### Table of volume per atom, formation energy, longitudinal speed of sound and bulk modulus, crystals that contain magnesium

This memo covers 10 crystals that contain magnesium. For each, volume per atom, formation energy, longitudinal speed of sound and bulk modulus were calculated with PET-OMat-S, using UPET 0.3.1.

| crystal | structure | volume per atom (Å³) | formation energy (eV/atom) | longitudinal speed of sound (km/s) | bulk modulus (GPa) |
|---|---|---|---|---|---|
| Mg2Co | CdI2 type | 17.08 | 0.24 | 4.6 | 55.2 |
| Mg3Ni | Cu3Au type | 17.59 | 0.01 | 5.6 | 61.4 |
| Y2MgCdNi | Cmmm | 23.44 | -0.35 | 4.1 | 56.3 |
| MgHg3S4 | Pm | 25.96 | -0.44 | 3.5 | 50.8 |
| Mg2Cu4Te3S3 | P3m1 | 23.25 | -0.47 | 3.8 | 55.2 |
| MgHgS2 | P4/mmm | 20.01 | -0.64 | 4.3 | 68.8 |
| MgCdTeSe | I2_12_12_1 | 31.73 | -0.79 | 3.6 | 38.8 |
| Mg3Ag2S4 | P-43m | 22.71 | -0.88 | 4.5 | 50.3 |
| Mg2SiGeN4 | Pc | 11.46 | -0.93 | 8.7 | 156.5 |
| Mg5SeS4 | C2/m | 18.45 | -1.39 | 6.8 | 71.4 |

The bulk modulus ranges from 38.8 GPa for MgCdTeSe to 156.5 GPa for Mg2SiGeN4. In most cases, a higher bulk modulus goes with a higher longitudinal speed of sound. Mg2Cu4Te3S3 and Mg3Ag2S4 go against this. Mg2Cu4Te3S3 has the higher bulk modulus (55.2 GPa against 50.3 GPa), yet its longitudinal speed of sound is lower: 3.8 km/s against 4.5 km/s. MgHgS2 and Mg2Co are another exception. MgHgS2 has the higher bulk modulus (68.8 GPa against 55.2 GPa), but its longitudinal speed of sound is lower (4.3 km/s against 4.6 km/s).